## Computed surface energy, band gap and ionisation energy of films with (100) faces

For 9 films with (100) faces, the table gives the surface energy, band gap and ionisation energy that GPAW yields at the PBEsol level.

```
crystal        crystal structure    film  surface energy (J/m²)  band gap (eV)  ionisation energy (eV)
NbVBi2O8(100)              I-4m2   7.4 Å                    0.3            3.0                    7.22
HfTiO4(100)                 C2/m  10.0 Å                    1.3            2.0                    6.05
TiO2(100)               I4_1/amd   7.5 Å                    0.6            2.4                    7.21
Te5Se(100)                    C2   5.9 Å                    0.4            0.4                    5.39
GeO2(100)               P4_32_12   7.5 Å                    0.4            2.5                    7.55
AgAuS(100)                  Cmcm   8.9 Å                    0.1            1.0                    5.45
ScNbO4(100)               Pmn2_1  10.2 Å                    1.0            2.5                    6.92
Ga5SbAs4(100)               Imm2   8.1 Å                    0.6            0.9                    4.89
BaSrO4(100)               Pmn2_1   7.6 Å                    0.5            2.4                    3.40
```

The table places NbVBi2O8(100) at the top in band gap, with 3.0 eV, and Te5Se(100) at the bottom, with 0.4 eV. A higher ionisation energy tends to go with a larger band gap in this set. AgAuS(100) and BaSrO4(100) run against this tendency: AgAuS(100) has the higher ionisation energy of the two (5.45 eV against 3.40 eV), yet its band gap, 1.0 eV, is smaller than that of BaSrO4(100), 2.4 eV. Averaged over the 6 crystals that contain oxygen, the band gap comes to 2.5 eV, against 0.8 eV for the rest.